The table below lists the estimated Vickers hardness and c-axis lattice thermal conductivity at 300 K of 12 crystals that contain aluminium, calculated with PET-OMAD-S in UPET 0.3.1.

| crystal | structure | estimated Vickers hardness (GPa) | c-axis lattice thermal conductivity at 300 K (W/(m K)) |
|---|---|---|---|
| AlIn4Sb5 | R3m | 3.26 | 7.0 |
| AlIn2SbP2 | I-4m2 | 3.29 | 5.7 |
| AlGa3InSb5 | R3m | 3.72 | 7.6 |
| GaAlSb2 | P3m1 | 3.97 | 24.8 |
| Al2GaSb3 | P3m1 | 4.20 | 31.5 |
| Al2Ga4Sb3P3 | P3m1 | 4.50 | 7.4 |
| AlGa2In2As5 | R3m | 4.54 | 8.7 |
| Al3In2As2P3 | R3m | 5.01 | 8.3 |
| AlGa4P5 | I-4m2 | 6.66 | 30.4 |
| AlIn4N5 | R3m | 8.31 | 34.1 |
| AlGa3InN5 | R3m | 13.11 | 33.0 |
| AlGaB2N4 | R3m | 20.32 | 19.5 |

- AlIn4N5 shows the highest c-axis lattice thermal conductivity at 300 K in the set, 34.1 W/(m K), while the lowest c-axis lattice thermal conductivity at 300 K, 5.7 W/(m K), is found for AlIn2SbP2.
- A positive relation between c-axis lattice thermal conductivity at 300 K and estimated Vickers hardness is apparent. Crystals whose c-axis lattice thermal conductivity at 300 K is higher generally have a higher estimated Vickers hardness, though not in every case.
- One departure from the trend concerns GaAlSb2 and Al3In2As2P3. With 24.8 W/(m K) against 8.3 W/(m K), GaAlSb2 has the higher c-axis lattice thermal conductivity at 300 K, but its estimated Vickers hardness (3.97 GPa) is lower than that of Al3In2As2P3 (5.01 GPa).